### Density and formation energy of crystals that contain nitrogen, calculated values

For 8 crystals that contain nitrogen, we calculated the density and formation energy with PBEsol, using VASP 6.6.1. The results are given below. The mean atomic mass follows from the formula alone and does not depend on the calculations.

```
crystal             mean atomic mass (u)  density (g/cm³)  formation energy (eV/atom)
Li2Mg2PN (R3m)                      17.9              2.1                     -0.6161
MgScNO (P4/mmm)                     24.8              3.9                     -2.3815
ScAlN2 (P-6m2)                      25.0              3.6                     -1.5331
Ca2NCl (P-3m1)                      32.4              2.9                     -1.6104
Y2Sc3BN6 (P3m1)                     34.0              5.0                     -1.3370
Al2Ga3InAs2N4 (P1)                  48.7              5.5                     -0.4980
AlW2N3 (P-6m2)                      72.8             12.4                     -0.5106
ZrHfCN (I-4m2)                      73.9             10.2                     -1.5362
```

Where the mean atomic mass is higher, the density is usually higher too. Ca2NCl departs from this trend. Its mean atomic mass is higher than that of MgScNO (32.4 u against 24.8 u), yet its density is lower (2.9 g/cm³ against 3.9 g/cm³). The volume per atom of Ca2NCl, 18.680 Å³, exceeds that of MgScNO, 10.485 Å³. This accounts for the lower density of Ca2NCl, even though its atoms are heavier.